**Point defects in crystals that contain aluminium: calculated maximum gap near the Fermi level and outward shift of the neighbours**

Each of the 9 point defects in crystals that contain aluminium in the table was calculated with PBEsol in the unnamed code, and the columns give the resulting maximum gap near the Fermi level and outward shift of the neighbours.

```
crystal      crystal structure                                                defect  max. gap near the Fermi level (eV)  mean outward shift of neighbours (Å)
Al2In3As2P3                R3m            In vacancy (site 2 of 3), cell of 29 atoms                                0.25                                -0.405
InAlSb2                    R3m  Sb vacancy (next to 1 Al and 3 In), cell of 27 atoms                                0.50                                -0.358
Al5GaAs6                  Pmm2            Al vacancy (site 2 of 3), cell of 23 atoms                                0.78                                -0.247
GaAl3As4                  Amm2                   Al-on-Ga antisite, cell of 64 atoms                                1.14                                 0.001
Al2AsP                  Pmn2_1                    As-on-P antisite, cell of 32 atoms                                1.22                                 0.061
GaAlN2                      Cm     Ga-on-Al antisite (site 2 of 3), cell of 36 atoms                                2.82                                 0.046
Na2AlNiF7                 Imma                          Ni vacancy, cell of 43 atoms                                3.08                                 0.118
AlGa3O6                     R3                          Al vacancy, cell of 39 atoms                                3.12                                 0.178
AlGaO3                     R-3                          Ga vacancy, cell of 39 atoms                                3.89                                 0.134
```

The largest outward shift of the neighbours in the table belongs to the Al vacancy in AlGa3O6 (0.178 Å), the smallest to the In vacancy in Al2In3As2P3 (-0.405 Å). In this table, maximum gap near the Fermi level and outward shift of the neighbours tend to rise together. The Ga-on-Al antisite in GaAlN2 has a larger maximum gap near the Fermi level than the As-on-P antisite in Al2AsP (2.82 eV against 1.22 eV), yet its outward shift of the neighbours is smaller: 0.046 Å against 0.061 Å.